A table of elastic constant C12, minimum optical phonon frequency, elastic constant C11 and mean nearest-neighbour distance for crystals of space group I4_1/amd

In this section we turn to 14 crystals of space group I4_1/amd, whose elastic constant C12, minimum optical phonon frequency, elastic constant C11 and mean nearest-neighbour distance were calculated with PET-OMAD-S using UPET and are set out in the table below.

```
crystal	C12 (GPa)	min. optical phonon at Γ (cm⁻¹)	C11 (GPa)	mean nearest-neighbour distance (Å)
HfTiC2	112	164	527.1	2.19
Sn	64	41	66.6	3.02
ScAsO4	56	97	240.8	1.79
ZrO2	106	120	320.0	2.06
Si	119	139	160.2	2.48
BaLi4N2	1	57	112.7	2.09
ZrSiO4	63	137	389.8	1.71
P2Se	29	-40	142.5	2.47
SnSiO4	61	130	364.2	1.71
WB	215	118	503.2	2.10
CrB	172	185	502.3	1.95
ScInN2	105	144	292.0	2.23
YPO4	33	110	262.3	1.68
LuVO4	61	89	194.7	1.80
```

The elastic constants C12 range from 1 GPa for BaLi4N2 up to 215 GPa for WB. The elastic constant C12 and the minimum optical phonon frequency tend to go together: where the elastic constant C12 is higher, the minimum optical phonon frequency is mostly higher as well. A departure from this tendency is seen for WB and ScInN2. Of the two, WB has the higher elastic constant C12, 215 GPa compared with 105 GPa, whereas its minimum optical phonon frequency, 118 cm⁻¹, is lower than the 144 cm⁻¹ of ScInN2. Sn and ZrSiO4 have nearly the same elastic constant C12, 64 GPa and 63 GPa, but their minimum optical phonon frequencies differ clearly, at 41 cm⁻¹ and 137 cm⁻¹. Where a phonon frequency in the table carries a negative sign, it denotes an imaginary mode, and such a mode shows that the crystal is not stable in the given structure.